Values of Fermi velocities in crystals with the Heusler structure

For 12 crystals with the Heusler structure I have put together the Fermi velocities below. None of these numbers are measured. They come from r2SCAN+rVV10 calculations run in VASP. The crystal structures themselves had been relaxed beforehand with a different method, PBEsol. Unlike the other columns, the mean atomic mass is simply worked out from the formula and is not a computed result.

| crystal | mean atomic mass (u) | mean Fermi velocity (×10⁵ m/s) |
|---|---|---|
| CrBe2Co | 32.2 | 4.69 |
| Be2CoNi | 33.9 | 5.58 |
| HfBe2Co | 63.9 | 4.60 |
| ZnCo2Ge | 64.0 | 2.60 |
| ZnCo2As | 64.5 | 5.16 |
| TiNi2Sn | 71.0 | 3.39 |
| MnNi2Sb | 73.5 | 4.98 |
| LaCeMg2 | 81.9 | 1.51 |
| TlFeCo2 | 94.5 | 3.97 |
| HfNi2Sn | 103.6 | 4.26 |
| Ga2IrRu | 108.2 | 8.90 |
| Zn2AgAu | 108.9 | 14.97 |

The Fermi velocity ranges from 1.51 ×10⁵ m/s for LaCeMg2 up to 14.97 ×10⁵ m/s for Zn2AgAu. If you sort the crystals by Fermi velocity, the mean atomic mass jumps around without any clear trend. Although CrBe2Co and HfBe2Co hardly differ in Fermi velocity (4.69 ×10⁵ m/s, 4.60 ×10⁵ m/s), they differ clearly in mean atomic mass (32.2 u, 63.9 u).